Volume per atom and effective electron mass across crystals of four elements

Calculations with HISS in the unnamed code supplied the volume per atom and effective electron mass shown for the 13 crystals of four elements in this table.

| crystal | volume per atom (Å³) | electron mass (mₑ) |
|---|---|---|
| MgBePb2As4 (I-4) | 25.56 | 0.068 |
| Cd2Ge2As3P (C2) | 24.10 | 0.072 |
| Cd2Ge2AsP3 (C2) | 22.74 | 0.110 |
| MgBeGe2As4 (I-4) | 21.85 | 0.216 |
| SrCaGe2O6 (P4/mmm) | 10.48 | 0.252 |
| Al2Au2SeS3 (C2) | 21.50 | 0.286 |
| MgBeSi2As4 (I-4) | 20.88 | 0.341 |
| HfZn2SiO6 (R3) | 9.83 | 0.407 |
| AlGa2Au3O6 (C2/m) | 11.57 | 0.531 |
| BaSrHf2O6 (Imm2) | 14.02 | 0.550 |
| Sc2Ga2InN5 (C2/m) | 10.63 | 0.550 |
| AlGa2Cu3O6 (C2/m) | 10.49 | 0.574 |
| Ti4NiPt3Ge4 (P-43m) | 16.53 | 0.946 |

No crystal here exceeds MgBePb2As4 in volume per atom, and none falls below HfZn2SiO6, whose value of 9.83 Å³ compares with 25.56 Å³ for MgBePb2As4. The effective electron mass and the volume per atom largely move against each other, and a smaller volume per atom is found mostly among the crystals whose effective electron mass is larger. Among the crystals that break the pattern are Ti4NiPt3Ge4 and SrCaGe2O6, where a larger effective electron mass for Ti4NiPt3Ge4 (0.946 mₑ against 0.252 mₑ) goes with a larger volume per atom (16.53 Å³ against 10.48 Å³). A mean volume per atom of 23.03 Å³ is found for the 5 crystals that contain arsenic, compared with 13.13 Å³ for all other entries.